### Crystals that contain indium: formation energy, bulk modulus and mean nearest-neighbour distance

The calculations cover 9 crystals that contain indium. They were run with r2SCAN+D3(BJ) in VASP 6.6.1. The table collects the resulting formation energy, bulk modulus and mean nearest-neighbour distance.

```
crystal          formation energy (eV/atom)  bulk modulus (GPa)  mean nearest-neighbour distance (Å)
In3SbP2 (P3m1)                       -0.253                56.2                                 2.59
GaInTe2 (P-6m2)                      -0.418                22.5                                 2.68
AlInTe2 (P-6m2)                      -0.424                23.4                                 2.71
InTe (P6_3/mmc)                      -0.449                22.9                                 2.81
In2TeSe (R3m)                        -0.536                23.8                                 2.74
GaInS2 (P-6m2)                       -0.757                33.5                                 2.43
AlInSe2 (Cm)                         -0.761                28.0                                 2.48
GaInS2 (C2/m)                        -0.765                33.6                                 2.37
Al3InSe4 (Cm)                        -0.773                29.5                                 2.46
```

Of all crystals in the table, In3SbP2 has the highest bulk modulus, at 56.2 GPa. The lowest bulk modulus belongs to GaInTe2, at 22.5 GPa. The mean nearest-neighbour distance and the bulk modulus tend to move in opposite directions. A larger mean nearest-neighbour distance mostly comes with a lower bulk modulus. Compare In3SbP2 with GaInS2 (P-6m2). The mean nearest-neighbour distance of In3SbP2 is larger, 2.59 Å against 2.43 Å. But the bulk modulus of In3SbP2 is higher, 56.2 GPa against 33.5 GPa. Split the table into two groups. The 4 crystals that contain tellurium average 23.1 GPa in bulk modulus. The rest average 36.2 GPa.